Computed maximum gap near the Fermi level and maximum shift of a host atom of point defects in crystals that contain carbon

The table below lists 7 point defects in crystals that contain carbon with their maximum gap near the Fermi level and maximum shift of a host atom, all calculated with PBEsol in GPAW.

```
crystal  crystal structure                                                                              defect  max. gap near the Fermi level (eV)  max. shift of a host atom (Å)
SiC               wurtzite                                                         C vacancy, cell of 35 atoms                                1.43                          0.039
TiSi3C4                R3m                                                   Cu interstitial, cell of 33 atoms                                0.70                          0.141
GeC                 P6_3mc  Ge vacancy (site 1 of 2), −2% biaxial strain in the (0001) plane, cell of 31 atoms                                1.05                          0.165
B2CS                   R3m                                                   S-on-C antisite, cell of 28 atoms                                0.93                          0.280
Si5SnC6               P3m1                                          Si vacancy (site 3 of 5), cell of 47 atoms                                0.55                          0.294
Si4SnC5              I-4m2                                                   Sn interstitial, cell of 51 atoms                                0.26                          1.181
VInC2                  R3m                                                         V vacancy, cell of 27 atoms                                0.64                          3.030
```

- There is a tendency for a larger maximum gap near the Fermi level to come with a smaller maximum shift of a host atom, with some exceptions.
- The trend does not hold for the Ge vacancy in GeC and the Cu interstitial in TiSi3C4. The maximum gap near the Fermi level is 1.05 eV for the Ge vacancy in GeC and 0.70 eV for the Cu interstitial in TiSi3C4, while the maximum shift of a host atom is 0.165 Å for the Ge vacancy in GeC, which is larger than the 0.141 Å of the Cu interstitial in TiSi3C4.
- The maximum gap near the Fermi level is largest for the C vacancy in SiC (1.43 eV) and smallest for the Sn interstitial in Si4SnC5 (0.26 eV).